Table of mean nearest-neighbour distance and maximum atomic spin moment for crystals that contain iron

For 16 crystals that contain iron, the mean nearest-neighbour distance and maximum atomic spin moment were calculated with PBE using SIESTA 5.4.2. The results are given in the table below.

| crystal | structure | mean nearest-neighbour distance (Å) | max. spin moment of an atom (μB) |
|---|---|---|---|
| FeCO3 | R-3c | 1.47 | 3.64 |
| TiFe2BiO6 | R3 | 2.00 | 3.72 |
| GaFe3C | Pm-3m | 2.05 | 1.34 |
| Ca2TaFeO6 | P4/mmm | 2.09 | 3.39 |
| BaFe2PbO6 | P4/mmm | 2.12 | 3.04 |
| FeCo3Si4 | R3 | 2.31 | 0.46 |
| Fe4Co3Ni | Im-3m | 2.47 | 2.85 |
| FeCo3 | C2/m | 2.48 | 2.63 |
| Fe2CoAg | Pmmm | 2.51 | 2.81 |
| FeCo | R-3m | 2.51 | 2.59 |
| FeCoPd | Pmm2 | 2.52 | 3.04 |
| Fe2Pt | CdI2 type | 2.54 | 2.86 |
| Fe4NiPtIr2 | C2/m | 2.60 | 2.72 |
| TaFeNiPt | P4mm | 2.61 | 2.93 |
| Fe3CoPt4 | C2/m | 2.68 | 3.06 |
| FePt | P4/mmm | 2.70 | 3.05 |

Of the crystals in the table, TiFe2BiO6 had the largest maximum atomic spin moment (3.72 μB) and FeCo3Si4 the smallest maximum atomic spin moment (0.46 μB). The data gave no indication that the mean nearest-neighbour distance and the maximum atomic spin moment were related.